### Electron affinity and mean nearest-neighbour distance of films that contain gallium

The table below covers 15 films that contain gallium. The electron affinity and mean nearest-neighbour distance in it were calculated with PBEsol, using VASP.

\begin{tabular}{lrrrr}
\hline
crystal & crystal structure & film & electron affinity (eV) & mean nearest-neighbour distance (Å) \\
\hline
AlGaO3(11-20) & R3c & 7.3 Å & 4.819 & 1.8465 \\
AlGaInN3(100) & P2\_1 & 9.8 Å & 4.171 & 1.9211 \\
GaIn2SbAs2(010) & Imm2 & 12.9 Å & 4.047 & 2.5519 \\
Ga5Sb4As(010) & Cm & 8.5 Å & 4.013 & 2.5611 \\
Ga4CdSb4S(11-20) & R3m & 8.6 Å & 3.960 & 2.5527 \\
Ga3As2P(10-10) & P6\_3mc & 6.8 Å & 3.948 & 2.3655 \\
Ga2In2Sb3As(11-20) & – & 9 Å, As at the surface & 3.896 & 2.5902 \\
Ga3Sb2P(11-20) & P3m1 & 4.2 Å & 3.852 & 2.4521 \\
Ga2InSb2As(11-20) & P3m1 & 4.3 Å & 3.819 & 2.5491 \\
Al2Ga2SbP2Cl3(100) & – & 10 Å, Sb at the surface & 3.771 & 2.3724 \\
Ga3In2As5(11-20) & R3m & 4.1 Å & 3.702 & 2.4583 \\
LaGaO3(001) & Pnma & 11.0 Å & 3.606 & 2.0347 \\
GaInAsN(11-20) & P3m1 & 3.7 Å & 3.592 & 2.0299 \\
Ga2In3P5(100) & C2 & 18.0 Å & 3.561 & 2.4186 \\
Sc2Al3Ga5N10(11-20) & – & 8 Å, Sc at the surface & 2.379 & 1.9000 \\
\hline
\end{tabular}

Knowing the electron affinity of a crystal in this table doesn't really tell you much about its mean nearest-neighbour distance.